Using r2SCAN+D3(BJ) calculations run in the unnamed plane-wave code, the mean nearest-neighbour distance, band gap and density were determined for 9 crystals of space group P2/m that contain sulfur. The results are shown below. The mean atomic mass given in the table is not a calculated result but follows directly from the chemical formula.

| crystal | mean nearest-neighbour distance (Å) | band gap (eV) | mean atomic mass (u) | density (g/cm³) |
|---|---|---|---|---|
| BiSbSe2S | 2.81 | 0.3 | 104 | 6.4 |
| Sb4Te3S3 | 2.75 | 0.0 | 97 | 5.6 |
| Hf3TaSe6S2 | 2.58 | 0.0 | 105 | 7.3 |
| ZrHfS4 | 2.54 | 1.2 | 66 | 4.9 |
| HfSnS4 | 2.54 | 0.3 | 71 | 5.1 |
| NbPtSe2S2 | 2.47 | 0.0 | 85 | 6.6 |
| TaNbS4 | 2.46 | 0.0 | 67 | 5.7 |
| PtSnS4 | 2.42 | 1.2 | 74 | 5.9 |
| Sc4S3O3 | 2.24 | 0.4 | 32 | 3.5 |

Sorting the crystals by mean atomic mass reveals a general tendency for the mean nearest-neighbour distance to be larger where the mean atomic mass is higher. The trend does not hold for every pair. For PtSnS4 the mean atomic mass is 74 u, higher than the 66 u of ZrHfS4, but the mean nearest-neighbour distance of PtSnS4 is 2.42 Å, which is smaller than the 2.54 Å found for ZrHfS4. Among all entries, the largest mean nearest-neighbour distance is found for BiSbSe2S and the smallest mean nearest-neighbour distance for Sc4S3O3, with values of 2.81 Å and 2.24 Å respectively.

It should be kept in mind that such calculations say nothing about whether each of these crystals can be made. Some are known only on paper.